Here we look at 12 crystals of two elements. Their maximum zone-centre phonon frequency without LO shift and mean nearest-neighbour distance were calculated with optB88-vdW in CP2K 2026.2 and are given in the table.

| crystal | structure | max. phonon at Γ, no LO shift (cm⁻¹) | mean nearest-neighbour distance (Å) |
|---|---|---|---|
| RuB2 | Pmmn | 797.4 | 1.9330 |
| WO2 | P6_3/mmc | 715.4 | 2.0465 |
| GaN | rock salt | 217.7 | 2.1473 |
| MoS2 | R3m | 447.4 | 2.4330 |
| GaSe | C2/m | 289.1 | 2.5117 |
| ZrS | WC type | 315.2 | 2.6538 |
| AlAs | rock salt | 144.4 | 2.6686 |
| CaCl2 | Pnnm | 250.3 | 2.7436 |
| Hf2Rh | I4/mcm | 217.8 | 2.7759 |
| NbW | Cmmm | 226.2 | 2.7956 |
| InRh | CsCl type | 159.4 | 2.8166 |
| LaAs | rock salt | 130.1 | 3.1047 |

Crystals with a higher maximum zone-centre phonon frequency without LO shift mostly have a smaller mean nearest-neighbour distance. ZrS and GaN go against this. Although ZrS has the higher maximum zone-centre phonon frequency without LO shift of the two, 315.2 cm⁻¹ against 217.7 cm⁻¹, its mean nearest-neighbour distance is larger, 2.6538 Å against 2.1473 Å. The tendency does not hold for NbW and AlAs either. The maximum zone-centre phonon frequency without LO shift is higher for NbW (226.2 cm⁻¹) than for AlAs (144.4 cm⁻¹), but the mean nearest-neighbour distance of NbW is larger, 2.7956 Å as opposed to 2.6686 Å. Compare GaN and Hf2Rh. Their maximum zone-centre phonon frequencies without LO shift are close, at 217.7 cm⁻¹ and 217.8 cm⁻¹, while the mean nearest-neighbour distance is 2.1473 Å for GaN and 2.7759 Å for Hf2Rh. The largest mean nearest-neighbour distance belongs to LaAs (3.1047 Å). The smallest mean nearest-neighbour distance belongs to RuB2 (1.9330 Å).